# Gap between filled and empty levels and maximum atomic spin moment for point defects in crystals that contain aluminium: calculated values

Here we have 7 point defects in crystals that contain aluminium. Their gap between filled and empty levels and maximum atomic spin moment were computed with PBE+D3(BJ), using SIESTA. Before these calculations, the crystal structures were relaxed with a different method, PBE.

```
crystal    crystal structure                                      defect  gap between filled and empty levels (eV)  max. spin moment of an atom (μB)
Al2O3                   C2/m                                    8.33% Ge                                     0.000                               0.3
AlInO3                   R3c                Al vacancy, cell of 39 atoms                                     0.000                               0.4
AlInS3                   R32                  Zn-doped, cell of 30 atoms                                     0.000                               0.1
AlGa3O6                   Cm  Ga vacancy (site 1 of 3), cell of 29 atoms                                     0.000                               0.5
GaAlN2                    Cm   N vacancy (site 5 of 6), cell of 35 atoms                                     0.000                               0.2
MgZnAl4O8              F-43m                Al vacancy, cell of 27 atoms                                     0.000                               0.4
AlF3                    Cmcm   F vacancy (site 4 of 4), cell of 23 atoms                                     1.181                               0.3
```

The maximum atomic spin moment and the gap between filled and empty levels appear to vary independently across this table. Taking the 4 crystals that contain oxygen on their own gives a mean maximum atomic spin moment of 0.4 μB, against 0.2 μB for the others. At one end of the maximum atomic spin moment range we find the Ga vacancy in AlGa3O6 with 0.5 μB, and at the other end Zn-doped AlInS3 with 0.1 μB.